### Values of band gap, density and volume per atom for crystals that contain oxygen

Below are 10 crystals that contain oxygen with their band gap, density and volume per atom. All values were calculated with SCAN using VASP 6.6.1.

```json
[
  {"crystal": "BaRuO3", "structure": "cubic perovskite", "band gap (eV)": 0.00, "density (g/cm³)": 7.36, "volume per atom (Å³)": 12.9},
  {"crystal": "Bi2SeO2", "structure": "I4/mmm", "band gap (eV)": 0.70, "density (g/cm³)": 9.46, "volume per atom (Å³)": 18.6},
  {"crystal": "BaSrTi2O6", "structure": "I4mm", "band gap (eV)": 2.17, "density (g/cm³)": 5.55, "volume per atom (Å³)": 12.5},
  {"crystal": "CaPtB2O6", "structure": "R-3", "band gap (eV)": 2.84, "density (g/cm³)": 5.52, "volume per atom (Å³)": 10.6},
  {"crystal": "Si3SnO8", "structure": "Cmmm", "band gap (eV)": 4.28, "density (g/cm³)": 5.22, "volume per atom (Å³)": 8.8},
  {"crystal": "LuAlO3", "structure": "R3m", "band gap (eV)": 4.38, "density (g/cm³)": 7.37, "volume per atom (Å³)": 11.3},
  {"crystal": "HfSnO4", "structure": "Cc", "band gap (eV)": 4.40, "density (g/cm³)": 3.46, "volume per atom (Å³)": 28.9},
  {"crystal": "SiO2", "structure": "P6_322", "band gap (eV)": 6.11, "density (g/cm³)": 2.12, "volume per atom (Å³)": 15.7},
  {"crystal": "AlHO2", "structure": "Pa-3", "band gap (eV)": 6.52, "density (g/cm³)": 3.73, "volume per atom (Å³)": 6.7},
  {"crystal": "LiAlO2", "structure": "R-3m", "band gap (eV)": 7.51, "density (g/cm³)": 3.45, "volume per atom (Å³)": 7.9}
]
```

On the whole, a higher density goes along with a smaller band gap in this table. LuAlO3 doesn't follow this tendency: its density is higher than that of BaSrTi2O6 (7.37 g/cm³ against 5.55 g/cm³), yet its band gap is larger (4.38 eV against 2.17 eV). BaRuO3 and LuAlO3 nearly match in density (7.36 g/cm³ and 7.37 g/cm³), while their values of band gap, 0.00 eV and 4.38 eV, are clearly apart.